Point defects in crystals that contain gold, distance to the site's neighbours and change in volume per atom

The table below holds the distance to the site's neighbours and change in volume per atom for 7 point defects in crystals that contain gold. All values are computed with MACE-MPA-0 in MACE.

| crystal | crystal structure | defect | mean distance to neighbours (Å) | change in volume (%) |
|---|---|---|---|---|
| KAuC2N2 | R-3 | Na-doped, cell of 36 atoms | 2.617 | −4.2 |
| Na4MgAu | I422 | Mn-doped, cell of 24 atoms | 2.685 | −1.4 |
| InAgAu3 | P3m1 | Sn-doped, cell of 30 atoms | 3.120 | 0.2 |
| Au2Bi | cubic Laves | 6.25% Cd | 2.855 | 0.6 |
| Ga2Au | antifluorite | Hg-doped, cell of 24 atoms | 2.817 | 1.8 |
| Hf2CoAuSn2 | R3m | Pt-doped, cell of 24 atoms | 2.744 | 1.9 |
| Ca3AuN | Pm-3m | 25% C | 2.469 | 2.6 |

The change in volume per atom ranges from −4.2 % for Na-doped KAuC2N2 up to 2.6 % for Ca3AuN with 25% C. I could not find a clear link between the change in volume per atom and the distance to the site's neighbours in these data.